Maximum atomic spin moment, volume per atom and formation energy of crystals that contain mercury: calculated values

The following table presents the maximum atomic spin moment, volume per atom and formation energy of 8 crystals that contain mercury, as calculated with PBE using the unnamed code.

```
crystal	max. spin moment of an atom (μB)	volume per atom (Å³)	formation energy (eV/atom)
Al2CuHgO4 (P-6m2)	0.21	11.55	-1.942
Mn2HgGe (Pmmm)	2.97	15.80	0.213
MnNi2Hg (Heusler)	3.62	13.97	0.112
Eu4HgSnS6 (P-3m1)	6.71	25.33	-1.496
NaEuInHg (P4/nmm)	6.82	28.16	-0.346
GdMgHgPt (F-43m)	6.97	21.44	-0.682
GdCdHgPt (F-43m)	6.97	21.82	-0.574
NaGdInHg (P4/nmm)	6.98	26.13	-0.333
```

Crystals with a larger volume per atom generally have a larger maximum atomic spin moment as well, although the relation is not strict. One deviation concerns Eu4HgSnS6 and GdMgHgPt. The volume per atom is larger for Eu4HgSnS6, at 25.33 Å³ against 21.44 Å³, but the maximum atomic spin moment of Eu4HgSnS6, 6.71 μB, is smaller than that of GdMgHgPt, 6.97 μB. The largest volume per atom in the table belongs to NaEuInHg, with 28.16 Å³. The smallest volume per atom is that of Al2CuHgO4, with 11.55 Å³.